**Point defects in crystals that contain hafnium and their density of states near the Fermi level and defect formation energy**

The table lists the density of states near the Fermi level and defect formation energy of 12 point defects in crystals that contain hafnium. All values were calculated with r2SCAN+D3(BJ) in the unnamed code.

```
crystal,crystal structure,defect,DOS within 0.4 eV of the Fermi level (states/eV per atom),defect formation energy (eV)
CaMgHf2P4,P4/mmm,"Mg-on-Hf antisite, cell of 64 atoms",0.25,2.38
Hf2Te3S,C2/m,"Hf-on-Te antisite (site 2 of 3), cell of 36 atoms",0.32,4.26
HfNb2SnS8,P3m1,"S vacancy (site 2 of 8), cell of 47 atoms",0.41,4.37
Hf2TeSe2S,P3m1,"Se-on-Te antisite, cell of 24 atoms",0.09,-0.91
Hf3CN2,I4/mmm,"O interstitial, cell of 31 atoms",0.20,0.06
Hf2Pd,antifluorite,"Pd vacancy, cell of 23 atoms",1.18,2.94
Hf4TaTe4S6,P-3m1,"Te interstitial, cell of 46 atoms",0.39,2.95
Hf3TaSe6S2,P2/m,"Se-on-S antisite, cell of 36 atoms",0.29,0.51
ZrHf2Nb2S10,Cm,"Hf-on-Nb antisite (site 1 of 2), cell of 30 atoms",0.23,-1.80
ZrHfTe2Se2,P2/m,"Zr vacancy, cell of 23 atoms",0.35,6.09
Zr2HfNbTe8,C2/m,"Te-on-Zr antisite, cell of 24 atoms",0.38,4.17
Hf2TeSeS2,P3m1,"Li interstitial, cell of 25 atoms",0.28,-1.40
```

Of all entries, the Pd vacancy in Hf2Pd has the highest density of states near the Fermi level (1.18 states/eV per atom). The Se-on-Te antisite in Hf2TeSe2S has the lowest (0.09 states/eV per atom). In general, a higher defect formation energy goes with a higher density of states near the Fermi level, with some exceptions. Compare the Zr vacancy in ZrHfTe2Se2 and the Pd vacancy in Hf2Pd. The defect formation energy is 6.09 eV for the Zr vacancy in ZrHfTe2Se2 and 2.94 eV for the Pd vacancy in Hf2Pd. The density of states near the Fermi level of the Zr vacancy in ZrHfTe2Se2, 0.35 states/eV per atom, is nevertheless lower than that of the Pd vacancy in Hf2Pd, 1.18 states/eV per atom. The Pd vacancy in Hf2Pd and the Te interstitial in Hf4TaTe4S6 are close in defect formation energy (2.94 eV, 2.95 eV) but not in density of states near the Fermi level (1.18 states/eV per atom, 0.39 states/eV per atom).

The defects carry no charge. Their energies refer to atoms exchanged with the pure elements.